# Sheets that contain sulfur: ionisation energy, minimum direct gap and electron affinity

For 6 sheets that contain sulfur, the ionisation energy, minimum direct gap and electron affinity were calculated with MS2 using VASP 6.6.1, and the results are collected in the table below. Structural relaxation was done beforehand, with PBE+D3(BJ).

```
crystal,form,ionisation energy (eV),minimum direct gap (eV),electron affinity (eV)
MoSeS,2 layers,4.8,1.7,3.7
WS2,single layer,5.8,2.0,3.8
WMoSe2S2,single layer,5.6,1.6,4.0
MoS2,"parallel, S over S",5.9,1.8,4.3
PtSnS4,2 layers,6.3,1.5,4.9
ZrS2,5 layers,6.5,1.8,5.4
```

For this set of crystals, the electron affinity neither rises nor falls consistently with the minimum direct gap. Of the crystals in the table, WS2 has the largest minimum direct gap (2.0 eV) and PtSnS4 the smallest minimum direct gap (1.5 eV).